### Computed change in volume per atom and substitution energy for point defects in crystals that contain palladium

For this numerical experiment the change in volume per atom and substitution energy of 10 point defects in crystals that contain palladium were calculated with PET-OMAD-S, using UPET 0.3.1, and the results are collected in the following table.

```
crystal   crystal structure                      defect  change in volume (%)  substitution energy (eV)
PdSbSe                P2_13   P-doped, cell of 24 atoms                  −1.4                     0.290
PdSe2                  Pa-3   P-doped, cell of 24 atoms                  −1.3                    −0.159
Ti3Pd5               P4/mmm  Li-doped, cell of 32 atoms                  −0.4                     0.619
GaPd5As              P4/mmm  Zn-doped, cell of 28 atoms                  −0.1                     0.553
Pd                      fcc  Nb-doped, cell of 27 atoms                   0.4                    −2.871
NiPdSi                P-62m  Zn-doped, cell of 27 atoms                   0.7                     1.671
NaPd3O4               Pm-3n  Cd-doped, cell of 32 atoms                   1.3                     0.935
ZnPdP4                   Pc  Au-doped, cell of 24 atoms                   1.6                     1.120
TiPdGe                P-62m  Sb-doped, cell of 27 atoms                   2.3                     0.672
NiPdSiGe                 Pm  Pb-doped, cell of 32 atoms                   2.5                     1.249
```

On the whole, the change in volume per atom is larger where the substitution energy is higher, even if not every pair of crystals follows this pattern. Not all crystals follow the trend, as Zn-doped NiPdSi and Sb-doped TiPdGe show. The substitution energy is higher for Zn-doped NiPdSi (1.671 eV versus 0.672 eV), but the change in volume per atom of Zn-doped NiPdSi, 0.7 %, is smaller than that of Sb-doped TiPdGe, 2.3 %.